Computed volume per atom, density and band gap for crystals that contain silicon

Below are volume per atom, density and band gap of 9 crystals that contain silicon, calculated with HSE06+D3(BJ) using the unnamed plane-wave code. Mean atomic masses are from the formulas, not from the runs.

\begin{tabular}{lrrrrr}
\hline
crystal & structure & volume per atom (Å³) & mean atomic mass (u) & density (g/cm³) & band gap (eV) \\
\hline
SiO2 & CdI2 type & 9.1 & 20.03 & 3.643 & 8.628 \\
SiGeO4 & I4\_1/a & 10.9 & 27.45 & 4.165 & 5.548 \\
SiS2 & P4\_2/nmc & 20.0 & 30.74 & 2.549 & 2.511 \\
SiS2 & CdI2 type & 17.2 & 30.74 & 2.973 & 2.223 \\
Si3GeS8 & I-42m & 20.4 & 34.45 & 2.807 & 2.362 \\
SiGeS4 & I4\_1/a & 20.7 & 38.16 & 3.055 & 2.278 \\
SiGe3S8 & I-42m & 21.1 & 41.87 & 3.297 & 2.301 \\
ZnSiSe3 & R-3 & 20.1 & 66.08 & 5.447 & 1.524 \\
Zn2SiGeSe6 & R3 & 20.7 & 70.53 & 5.665 & 1.020 \\
\hline
\end{tabular}

SiGe3S8 tops the table in volume per atom with 21.1 Å³, while SiO2 sits at the bottom with 9.1 Å³. The mean atomic mass and the volume per atom tend to move together: higher mean atomic mass, larger volume per atom. ZnSiSe3 and SiGeS4 go against this: ZnSiSe3 has the higher mean atomic mass (66.08 u vs 38.16 u), yet its volume per atom is smaller (20.1 Å³ vs 20.7 Å³). Split the table: the 5 crystals that contain sulfur average 19.9 Å³ in volume per atom, the others 15.2 Å³.